The change in volume per atom, maximum gap near the Fermi level and substitution energy reported here for 13 magnesium-doped crystals that contain oxygen are calculated values. They were obtained with VASP, using PBEsol.

```
crystal    crystal structure                                                               defect  change in volume (%)  max. gap near the Fermi level (eV)  substitution energy (eV)
KNbO3                    R3m                                           Mg-doped, cell of 35 atoms                  −1.2                               1.790                     0.515
Ga2O3                   R-3c                                           Mg-doped, cell of 40 atoms                   0.5                               2.825                     0.385
CaH2CClO3               C2/m                                           Mg-doped, cell of 32 atoms                  −3.3                               3.342                     2.014
Al2SiO5                  P-1                                           Mg-doped, cell of 32 atoms                   1.8                               5.473                     3.386
BiVO4                 I4_1/a                                           Mg-doped, cell of 24 atoms                  −5.4                               1.952                    −0.766
LiAlO2              P4_12_12                                           Mg-doped, cell of 32 atoms                   3.0                               4.189                     1.822
Na2LiSbO4              P-6m2   Mg-doped, −1% biaxial strain in the (0001) plane, cell of 32 atoms                   1.3                               0.274                    −2.132
GaHO2                 Pmn2_1                                           Mg-doped, cell of 32 atoms                   1.2                               3.492                     0.517
LaAl2BiO6                R32                                           Mg-doped, cell of 40 atoms                  −1.1                               3.098                    −0.859
Ag2O                P4_2/nnm  Mg-doped, −0.8% biaxial strain in the (001) plane, cell of 24 atoms                  −5.9                               0.217                    −2.904
NaIO4                 I4_1/a                                           Mg-doped, cell of 24 atoms                  −7.7                               1.957                    −1.320
NaNO3                   R-3c                                           Mg-doped, cell of 40 atoms                  −3.6                               2.955                    −0.101
NaCaSiHO4               P2_1                                           Mg-doped, cell of 32 atoms                   0.5                               4.072                     1.851
```

In general, a larger maximum gap near the Fermi level is accompanied by a higher substitution energy. Counter to this tendency, the substitution energy of Mg-doped LaAl2BiO6 (−0.859 eV) is lower than that of Mg-doped KNbO3 (0.515 eV), even though the maximum gap near the Fermi level of Mg-doped LaAl2BiO6 is larger (3.098 eV vs 1.790 eV). Of the crystals listed, Mg-doped Al2SiO5 has the largest maximum gap near the Fermi level (5.473 eV) and Mg-doped Ag2O the smallest maximum gap near the Fermi level (0.217 eV). The defects considered carry no charge, and the pure elements were taken as the reservoirs for exchanged atoms.